Films with (001) faces that contain indium and their calculated work function and mean nearest-neighbour distance

For 10 films with (001) faces that contain indium, the work function and mean nearest-neighbour distance were obtained from PBEsol calculations in Quantum ESPRESSO and are collected in the following table.

```
crystal          crystal structure                     film  work function (eV)  mean nearest-neighbour distance (Å)
ScGaInN3(001)                    –  10 Å, Ga at the surface                5.12                               2.1014
InN(001)                 rock salt                    7.0 Å                4.32                               2.3019
InCu2Ag(001)                     –   9 Å, In at the surface                4.27                               2.5661
In2W11(001)                      –   8 Å, In at the surface                4.51                               2.5921
In3Ru(001)                P4_2/mnm                    7.2 Å                4.23                               2.6568
InCu2Ag2Sn(001)                  –  13 Å, In at the surface                4.37                               2.6868
In3Cu2(001)                      –  11 Å, Cu at the surface                4.09                               2.7071
In4Au(001)                    Ccce                   12.8 Å                3.97                               2.7912
GaIn(001)                        –   9 Å, Ga at the surface                3.99                               2.9761
In(001)                          –  11 Å, In at the surface                4.06                               3.2926
```

A larger work function is generally accompanied by a smaller mean nearest-neighbour distance, although the trend is not strict. This tendency does not hold for In2W11(001) and InN(001). Although In2W11(001) has the larger work function of the two (4.51 eV against 4.32 eV), its mean nearest-neighbour distance, 2.5921 Å, is larger than that of InN(001), 2.3019 Å. Of all entries, ScGaInN3(001) shows the largest work function (5.12 eV) and In4Au(001) the smallest (3.97 eV).